### Calculated volume per atom, maximum zone-centre phonon frequency without LO shift and formation energy of crystals of three elements

For 12 crystals of three elements I computed the volume per atom, maximum zone-centre phonon frequency without LO shift and formation energy with r2SCAN in VASP. The table gives the results.

```
crystal   structure  volume per atom (Å³)  max. phonon at Γ, no LO shift (cm⁻¹)  formation energy (eV/atom)
CaMoO4       I4_1/a                13.015                                 898.5                       -2.79
LuInN2     I4_1/amd                13.134                                 511.7                       -1.01
SiSb2O7      P6_3/m                14.527                                1023.9                       -1.68
TaNbAs2        Imm2                17.482                                 265.4                       -0.72
SrPd2As2     I4/mmm                19.937                                 196.5                       -0.85
Ga2SbP         P3m1                24.393                                 346.8                       -0.27
La2CuAu      P4/mmm                25.527                                 113.5                       -0.49
In2HgSe4        I-4                29.452                                 214.4                       -0.59
Mg2TeSe      Pmn2_1                29.716                                 297.1                       -1.25
GaIn2Sb3       Imm2                33.008                                 208.4                       -0.23
HgPbSe2        P3m1                34.348                                 167.4                       -0.32
Cs2TeI6       Fm-3m                46.766                                 156.8                       -1.11
```

- As a tendency, the crystals whose volume per atom is larger have a lower maximum zone-centre phonon frequency without LO shift.
- An exception to this tendency: Mg2TeSe has a volume per atom of 29.716 Å³, above the 19.937 Å³ of SrPd2As2, but its maximum zone-centre phonon frequency without LO shift (297.1 cm⁻¹) is higher than that of SrPd2As2 (196.5 cm⁻¹).
- GaIn2Sb3 and La2CuAu are a further exception: GaIn2Sb3 has the larger volume per atom (33.008 Å³ against 25.527 Å³), yet its maximum zone-centre phonon frequency without LO shift is higher than that of La2CuAu (208.4 cm⁻¹ against 113.5 cm⁻¹).